Results for crystals that contain indium: band gaps

The band gaps in this table rest on calculations with G0W0@PBE in VASP and cover 9 crystals that contain indium. A separate method, r2SCAN, supplies the relaxed crystal structures used here. The formula gives the mean atomic mass directly. It is not an outcome of the calculations.

```
crystal	mean atomic mass (u)	band gap (eV)
YInSi2O7 (C2)	34	5.9
AlInO3 (R-3)	38	4.4
Al2GaInS6 (R3)	43	2.5
Al3InSbP3 (Pmm2)	51	1.5
AlGaIn4N6 (Cm)	53	1.2
AlIn2P3 (P3m1)	58	1.8
GaIn3S6 (R3)	61	1.0
InTlSe2 (I4/mcm)	119	1.4
In2HgTe4 (I-42m)	134	0.9
```

The band gap ranges from 0.9 eV for In2HgTe4 to 5.9 eV for YInSi2O7. The mean atomic mass and the band gap mostly run in opposite directions: a higher mean atomic mass usually comes with a smaller band gap. Compared with Al3InSbP3, AlIn2P3 has a higher mean atomic mass (58 u against 51 u) and still a band gap that is larger (1.8 eV against 1.5 eV).